Below are the density of states near the Fermi level and degree of spin polarisation near the Fermi level of 12 crystals of three elements. They were calculated, not measured. The method was r2SCAN, and the program was VASP. Structures were not relaxed in this step. They had been relaxed beforehand with PBEsol.

| crystal | structure | DOS within 0.2 eV of the Fermi level (states/eV per atom) | degree of spin polarisation (%) |
|---|---|---|---|
| TiCrN2 | P4/mmm | 0.29 | 21.59 |
| Co3Ni2Pd | P3m1 | 0.91 | 67.67 |
| NbMnC | I-4m2 | 0.61 | 4.96 |
| CoNiPt2 | I-4m2 | 0.94 | 63.99 |
| Mn4Te3Se | P-6m2 | 0.47 | 26.94 |
| BaMn3O4 | Cmmm | 0.32 | 25.91 |
| FeNiB | Ima2 | 0.53 | 59.27 |
| LaCoSi | P4/nmm | 0.45 | 28.36 |
| ErVO4 | I-4m2 | 0.86 | 95.62 |
| AlCoCu | Fmmm | 0.56 | 36.64 |
| Fe2CoNi | Heusler | 1.25 | 78.47 |
| TiMoTe4 | P4/mmm | 0.49 | 33.40 |

Crystals with a higher density of states near the Fermi level mostly have a higher degree of spin polarisation near the Fermi level as well. An exception appears with NbMnC and LaCoSi. With 0.61 states/eV per atom, NbMnC has the higher density of states near the Fermi level, while LaCoSi has 0.45 states/eV per atom. The degree of spin polarisation near the Fermi level of NbMnC, 4.96 %, is lower than the 28.36 % of LaCoSi. ErVO4 has the highest degree of spin polarisation near the Fermi level of the table, 95.62 %. NbMnC has the lowest, 4.96 %.